# Maximum atomic spin moment and maximum gap near the Fermi level across point defects in crystals that contain sulfur

This screening covered 8 point defects in crystals that contain sulfur. Their maximum atomic spin moment and maximum gap near the Fermi level were computed with PBE+D3(BJ) in VASP and are collected in the table. Before these calculations, all structures were relaxed with a different method, PBEsol.

| crystal | crystal structure | defect | max. spin moment of an atom (μB) | max. gap near the Fermi level (eV) |
|---|---|---|---|---|
| LiCSN | P6_3mc | 25% O | 0.3 | 1.454 |
| ZnS | P6_3mc | Zn vacancy (site 3 of 3), cell of 35 atoms | 0.0 | 2.044 |
| CaSO4 | Pmn2_1 | Ca vacancy, cell of 23 atoms | 0.3 | 5.978 |
| Al2H2SO3 | – | Al vacancy (4-fold site), sheet, cell of 31 atoms | 0.2 | 2.586 |
| Bi2S3 | – | 8.33% P, sheet | 0.2 | 0.890 |
| BaS | I4/mmm | 6.25% Sb, +1% biaxial strain in the (001) plane | 0.3 | 1.135 |
| CdSO4 | Pmn2_1 | S-on-Cd antisite, cell of 24 atoms | 1.0 | 1.145 |
| CsHSO4 | P2_1/c | N-doped, cell of 28 atoms | 0.5 | 4.442 |

Across the table, the maximum atomic spin moment does not follow the maximum gap near the Fermi level in any obvious way. With almost equal maximum gap near the Fermi level, 1.135 eV for BaS with 6.25% Sb and 1.145 eV for the S-on-Cd antisite in CdSO4, the two crystals still differ clearly in maximum atomic spin moment: 0.3 μB and 1.0 μB.